Here we look at 16 crystals of two elements. For each one, the table gives the density, volume per atom and density of states near the Fermi level, calculated with PBE using SIESTA.

\begin{tabular}{lrrrr}
\hline
crystal & structure & density (g/cm³) & volume per atom (Å³) & DOS within 0.2 eV of the Fermi level (states/eV per atom) \\
\hline
Hg3Sb2 & Pn-3m & 8.69 & 32.3 & 0.40 \\
MgPb & Pmma & 7.16 & 26.8 & 0.43 \\
CaGe2 & R-3m & 4.13 & 24.8 & 0.16 \\
Mg5In & R32 & 2.84 & 23.1 & 0.42 \\
Ga2Pt & antifluorite & 10.11 & 18.3 & 0.44 \\
SrZn5 & P6/mmm & 6.44 & 17.8 & 0.37 \\
AlMo2 & fluorite & 6.83 & 17.7 & 1.30 \\
YPt3 & Cu3Au type & 15.94 & 17.6 & 0.69 \\
Ag3W & I4/mmm & 12.39 & 17.0 & 0.95 \\
RhS2 & Pnnm & 5.53 & 16.7 & 0.76 \\
MoAs & I4\_1md & 8.52 & 16.7 & 0.76 \\
Mo3Ge & Pm-3n & 9.73 & 15.4 & 0.54 \\
FeAg & R-3m & 8.88 & 15.3 & 0.89 \\
RuMo & P4/mmm & 11.03 & 14.8 & 1.09 \\
NiIr5 & P-6m2 & 20.08 & 14.1 & 1.33 \\
Al3Ni2 & R-3m & 4.81 & 13.7 & 0.64 \\
\hline
\end{tabular}

- Of all the crystals in the table, Hg3Sb2 has the largest volume per atom, 32.3 Å³, and Al3Ni2 has the smallest, 13.7 Å³.
- As a general tendency, the density of states near the Fermi level is lower where the volume per atom is larger.
- Here is one case that does not fit: the volume per atom is 17.7 Å³ for AlMo2 and 13.7 Å³ for Al3Ni2, while the density of states near the Fermi level is 1.30 states/eV per atom for AlMo2 and 0.64 states/eV per atom for Al3Ni2, so AlMo2 has the higher density of states near the Fermi level of the two.
- A similar volume per atom does not mean a similar density of states near the Fermi level: AlMo2 and YPt3 have 17.7 Å³ and 17.6 Å³, but 1.30 states/eV per atom and 0.69 states/eV per atom.